The lattice parameter a and density of crystals with the bcc structure

Using VASP 6.6.1 at the vdW-DF-cx level, the lattice parameter a and density were worked out for 6 crystals with the bcc structure, as the table shows.

| crystal | a (Å) | density (g/cm³) |
|---|---|---|
| W | 3.15 | 19.475 |
| Au | 3.25 | 19.031 |
| Ti | 3.21 | 4.810 |
| Nb | 3.29 | 8.658 |
| Ta | 3.29 | 16.923 |
| Mo | 3.13 | 10.359 |

There was no obvious pattern connecting the lattice parameter a to the density in this set.